**Table of maximum zone-centre phonon frequency without LO shift, shear modulus and Poisson's ratio for crystals of two elements**

The maximum zone-centre phonon frequency without LO shift, shear modulus and Poisson's ratio shown here for 7 crystals of two elements come from r2SCAN+D3(BJ) calculations run in the unnamed plane-wave code.

```
crystal,"max. phonon at Γ, no LO shift (cm⁻¹)",shear modulus (GPa),Poisson's ratio
MoSe2 (P6_3/mmc),356.4,36.1,0.2160
AlN (wurtzite),747.1,133.1,0.2426
TiO2 (rutile),821.4,119.5,0.2867
InAs (zinc blende),214.3,29.1,0.2917
Y2O3 (P-3m1),509.0,54.8,0.3414
YI (P-3m1),202.1,7.7,0.3576
TiO2 (I4_1/amd),636.6,62.3,0.3594
```

- With 821.4 cm⁻¹, TiO2 (rutile) has the highest maximum zone-centre phonon frequency without LO shift listed, while YI has the lowest at 202.1 cm⁻¹.
- Maximum zone-centre phonon frequency without LO shift and shear modulus tend to rise together here: a higher shear modulus mostly comes with a higher maximum zone-centre phonon frequency without LO shift.
- Not every pair follows this. For AlN, the shear modulus is higher than for TiO2 (rutile) (133.1 GPa against 119.5 GPa), but the maximum zone-centre phonon frequency without LO shift is lower (747.1 cm⁻¹ against 821.4 cm⁻¹).